Iron vacancies: calculated density of states near the Fermi level and maximum atomic spin moment

For 10 iron vacancies, the density of states near the Fermi level and maximum atomic spin moment given below were calculated with r2SCAN using the unnamed code. Before these calculations, the crystal structures had been relaxed with PBEsol.

```
crystal     crystal structure                                                defect  DOS within 0.4 eV of the Fermi level (states/eV per atom)  max. spin moment of an atom (μB)
FeNiB2                   Amm2                          Fe vacancy, cell of 23 atoms                                                      0.312                             1.514
Fe2B                   I4/mcm                          Fe vacancy, cell of 23 atoms                                                      0.472                             2.554
Fe4Co3Pd                Im-3m                          Fe vacancy, cell of 31 atoms                                                      0.519                             3.108
GaFe6Bi                 P-6m2            Fe vacancy (site 2 of 2), cell of 23 atoms                                                      0.525                             2.763
FeNi                   P4/mmm                          Fe vacancy, cell of 31 atoms                                                      0.622                             3.030
MnFe2Ni5                 C222                          Fe vacancy, cell of 31 atoms                                                      0.668                             3.497
FePd3              Cu3Au type                          Fe vacancy, cell of 31 atoms                                                      0.698                             3.511
Fe3Sn                   Fm-3m  Fe vacancy (next to 4 Fe and 4 Sn), cell of 31 atoms                                                      0.705                             2.802
Fe                        bcc                          Fe vacancy, cell of 31 atoms                                                      0.729                             2.792
MgHfFe2Re2                 Pm            Fe vacancy (site 1 of 3), cell of 35 atoms                                                      0.736                             2.304
```

The Fe vacancy in FePd3 has the largest maximum atomic spin moment in the table, 3.511 μB, and the Fe vacancy in FeNiB2 the smallest, 1.514 μB. The density of states near the Fermi level does not follow the maximum atomic spin moment in any clear way here. The Fe vacancy in GaFe6Bi and the Fe vacancy in Fe show that a similar maximum atomic spin moment need not mean a similar density of states near the Fermi level. The maximum atomic spin moments are 2.763 μB and 2.792 μB, the densities of states near the Fermi level 0.525 states/eV per atom and 0.729 states/eV per atom.